Calculated densities of states near the Fermi level of crystals of space group P2/m

For 8 crystals of space group P2/m, the densities of states near the Fermi level were calculated with rSCAN, using VASP 6.6.1, and are listed below. Before these calculations, all structures had been relaxed with r2SCAN. The mean atomic mass is taken from the formula, not calculated.

| crystal | mean atomic mass (u) | DOS within 0.2 eV of the Fermi level (states/eV per atom) |
|---|---|---|
| SrHf5 | 163.34 | 1.15 |
| CuAu3Sn4 | 141.16 | 0.32 |
| Zr2TaNbSi4 | 71.08 | 0.56 |
| TiTa2NbN4 | 69.84 | 0.43 |
| TaMo3N4 | 65.60 | 0.46 |
| ZrWMo2N4 | 65.37 | 0.45 |
| NbMo3N4 | 54.60 | 0.47 |
| VMo3N4 | 49.35 | 0.52 |

The density of states near the Fermi level is highest for SrHf5, at 1.15 states/eV per atom, and lowest for CuAu3Sn4, at 0.32 states/eV per atom. No consistent trend connects the mean atomic mass with the density of states near the Fermi level here.